Calculated densities of states near the Fermi level for crystals of space group P4/mmm

Below are the densities of states near the Fermi level for 10 crystals of space group P4/mmm, calculated with BLYP as implemented in VASP. The geometries used here come from an earlier relaxation with PBE. The mean atomic mass does not depend on the calculations at all, as it is fixed by the formula.

```
crystal    mean atomic mass (u)  DOS within 0.2 eV of the Fermi level (states/eV per atom)
Sr2MnCoO5                    41                                                      0.657
TiNbPb2O6                    65                                                      0.272
NiCuHg2                     131                                                      0.504
CoCuHg2                     131                                                      1.004
CuHg2Ru                     141                                                      0.758
CuHg2Ir                     164                                                      0.421
InPt5Pb                     185                                                      0.446
Pt5SnPb                     186                                                      0.287
Pt5PbSb                     186                                                      0.684
TlPt5Pb                     198                                                      0.438
```

Of all the entries, CoCuHg2 shows the highest density of states near the Fermi level (1.004 states/eV per atom) and TiNbPb2O6 the lowest (0.272 states/eV per atom). In this table the density of states near the Fermi level and the mean atomic mass show no clear relation to each other. Averaged over the 5 entries that contain lead, the density of states near the Fermi level is 0.425 states/eV per atom, while the remaining crystals average 0.669 states/eV per atom.